**Calculated volume per atom, density and band gap of crystals of space group Pnma**

Table 1 lists the volume per atom, density and band gap of 12 crystals of space group Pnma, calculated at the PBEsol level with VASP 6.6.1. From the formula alone, the mean atomic mass is fixed, so it is not a computed result.

| crystal | volume per atom (Å³) | density (g/cm³) | mean atomic mass (u) | band gap (eV) |
|---|---|---|---|---|
| Na2S | 20.914 | 2.065 | 26.0 | 2.15 |
| TiSO5 | 13.737 | 2.762 | 22.8 | 2.19 |
| Ca2SiO4 | 13.643 | 2.995 | 24.6 | 4.23 |
| RbLiO | 16.673 | 3.599 | 36.1 | 2.45 |
| SrCO3 | 12.776 | 3.838 | 29.5 | 4.35 |
| CuAsS | 18.932 | 4.986 | 56.8 | 0.00 |
| AgPSe | 22.009 | 5.478 | 72.6 | 0.00 |
| MgSnO3 | 11.046 | 5.743 | 38.2 | 2.21 |
| CaHfTe3 | 29.521 | 6.765 | 120.3 | 0.21 |
| SnPbO3 | 13.505 | 9.195 | 74.8 | 1.54 |
| HfMnSi | 14.591 | 9.921 | 87.2 | 0.00 |
| HfMoC | 13.861 | 11.438 | 95.5 | 0.00 |

A larger band gap mostly goes together with a lower mean atomic mass. One departure from this trend involves SrCO3 and TiSO5: although the band gap of SrCO3 is larger (4.35 eV versus 2.19 eV), its mean atomic mass, 29.5 u, is higher than that of TiSO5, 22.8 u. For the 6 entries that contain oxygen, the mean band gap is 2.83 eV, against 0.39 eV for the others.